## Crystals that contain silver compared by formation energy and Young's modulus

For 10 crystals that contain silver the table gives formation energy and Young's modulus. The numbers were calculated with r2SCAN, run in the unnamed code.

```
crystal            formation energy (eV/atom)  Young's modulus (GPa)
AgPtW2 (Pmm2)                           0.267                 232.98
CuAgRhIr (P3m1)                         0.162                 199.73
VAg3 (P4/mmm)                           0.153                 101.92
Cu3Ag3Sn2 (P-6m2)                       0.113                  88.96
TiAl2Ag (P-6m2)                        -0.224                 167.58
AlGaAg2S4 (I-4)                        -0.793                  55.57
Ag2H6SeSO10 (P1)                       -0.924                  19.98
CaMgGaAgSe4 (I-4)                      -1.123                  29.51
Na3Ag2Cl5 (Immm)                       -1.514                  36.92
Sr2AgSbO6 (I4/m)                       -1.914                  69.05
```

The Young's modulus spans from Ag2H6SeSO10, at 19.98 GPa, to AgPtW2, at 232.98 GPa. As the formation energy goes up, the Young's modulus mostly goes up with it. Take Ag2H6SeSO10 and Sr2AgSbO6: the formation energy is higher for Ag2H6SeSO10 (-0.924 eV/atom against -1.914 eV/atom), but the Young's modulus is lower (19.98 GPa against 69.05 GPa).